**Computed maximum atomic spin moment and gap between filled and empty levels of selected point defects in crystals that contain zinc**

This table gives calculated values of the maximum atomic spin moment and gap between filled and empty levels for 7 point defects in crystals that contain zinc. All calculations were carried out with EV93 in VASP. The geometries come from an earlier relaxation with r2SCAN.

| crystal | crystal structure | defect | max. spin moment of an atom (μB) | gap between filled and empty levels (eV) |
|---|---|---|---|---|
| ZnS | wurtzite | Pd-doped, cell of 36 atoms | 0.943 | 0.15 |
| Zn3Al2Se6 | R3 | Bi-doped, cell of 44 atoms | 0.277 | 0.00 |
| TiZnO3 | R-3 | Ag-doped, cell of 40 atoms | 0.409 | 0.00 |
| Cu2ZnSnS4 | Pmn2_1 | Cl-doped, cell of 32 atoms | 0.225 | 0.12 |
| ZnWO4 | P2/c | Ag-doped, cell of 24 atoms | 0.438 | 0.00 |
| ZnTe | wurtzite | P-doped, cell of 36 atoms | 0.284 | 0.57 |
| ZnO | wurtzite | Au-doped, cell of 36 atoms | 0.324 | 0.16 |

No clear trend links the maximum atomic spin moment to the gap between filled and empty levels in these results.